GPAW 26.7.0 calculations with LDA give the maximum atomic spin moments of the 16 crystals of three elements listed here. Before these calculations, each structure was relaxed with r2SCAN. The column of mean atomic mass follows directly from each formula.

```
crystal,structure,max. spin moment of an atom (μB),mean atomic mass (u)
MnSeO4,Cmcm,4.3,33.0
CsFeBr4,P4/mmm,3.4,84.7
RbFeBr4,P4/mmm,3.4,76.8
Cr3NiBi4,P-3m1,3.0,131.3
Na3CrI6,P-31c,2.9,88.2
Na3CrCl6,P-31c,2.7,33.4
ZrCoF6,Fm-3m,2.6,33.0
Mg3CoF8,C2/m,2.6,23.7
Zn3CoF8,C2/m,2.6,33.9
MgMn6Sn6,P6/mmm,2.5,82.0
Mn6AlNi,Pm-3,2.3,51.9
Fe2TeS6,P4_2/mnm,1.8,48.0
MnGa4Ir3,Im-3m,1.2,113.8
Ga2CoIr,P4/mmm,0.2,97.6
AlNiCu3,Cm,0.0,55.3
Ga4CoIr3,Im-3m,0.0,114.3
```

The maximum atomic spin moment appears unrelated to the mean atomic mass within this set. Averaged over the 3 crystals that contain gallium, the maximum atomic spin moment is 0.5 μB. The remaining crystals average 2.6 μB.